# Calculated minimum direct gap and effective electron mass for crystals that contain selenium

The table below lists the minimum direct gap and effective electron mass of 11 crystals that contain selenium, all calculated with LDA in VASP. The crystal structures were relaxed beforehand with PBEsol.

```
crystal	minimum direct gap (eV)	electron mass (mₑ)
ZnH4SeN2 (P2_1)	2.3	0.458
Ba2Hf7Se16 (R-3)	1.3	0.966
ScAgSe2 (R3m)	1.3	0.613
Si3GeP4SeO (P1)	1.1	0.308
Ga2HgSe2 (C2/m)	0.9	0.108
Na3AlSeC (Ima2)	0.9	0.169
ThCdSe3 (Cmcm)	0.7	0.193
ZrHf3Se8 (I-42m)	0.7	0.156
Cd5Te4Se (I-4)	0.5	0.044
Zn3HgSe4 (Cm)	0.4	0.045
Zn5CdTe5Se (P3m1)	0.3	0.074
```

The minimum direct gap ranges from 0.3 eV for Zn5CdTe5Se up to 2.3 eV for ZnH4SeN2. There is a general tendency here: where the effective electron mass is larger, the minimum direct gap is usually larger as well. Comparing ThCdSe3 and Ga2HgSe2 shows an exception. The effective electron mass is larger for ThCdSe3 (0.193 mₑ) than for Ga2HgSe2 (0.108 mₑ). The minimum direct gap, however, is smaller for ThCdSe3 (0.7 eV) than for Ga2HgSe2 (0.9 eV).